Using VASP 6.6.1 with r2SCAN, band gap and effective hole mass were calculated for 12 crystals that contain phosphorus. The table gives the results. Geometries come from an earlier relaxation with PBEsol. The mean atomic mass is not a calculated result. It follows directly from the formula.

```
crystal           band gap (eV)  mean atomic mass (u)  hole mass (mₑ)
In2BP3 (I-4m2)            0.476                 55.56             0.2
Bi4PBrO4 (C2/m)           0.582                101.08             0.6
Cd2Si2Sb3P (C2)           0.813                 84.66             0.1
GaInP2 (R3m)              1.125                 61.62             0.2
BPSe4 (I-4)               1.251                 59.61             0.4
AlIn2AsP2 (Cm)            1.451                 65.58             0.2
AlGa2In2P5 (Cm)           1.773                 55.09             0.3
Al3Ga2As3P2 (Cm)          1.778                 50.71             0.3
Al3As2P (I-4m2)           1.798                 43.63             0.3
Al3Ga2AsP4 (Cm)           1.850                 41.92             0.3
Li3PO4 (I4/mmm)           3.204                 14.47             1.4
CdP2O6 (P-31m)            4.859                 30.04             1.4
```

The band gap ranges from 0.476 eV for In2BP3 to 4.859 eV for CdP2O6. A higher mean atomic mass tends to come with a smaller band gap in this set. Compare AlIn2AsP2 with In2BP3. The mean atomic mass of AlIn2AsP2 is 65.58 u, that of In2BP3 55.56 u, and yet the band gap of AlIn2AsP2 (1.451 eV) is larger than that of In2BP3 (0.476 eV). Averaged over the 3 crystals that contain oxygen, the band gap is 2.882 eV, against 1.368 eV for the rest.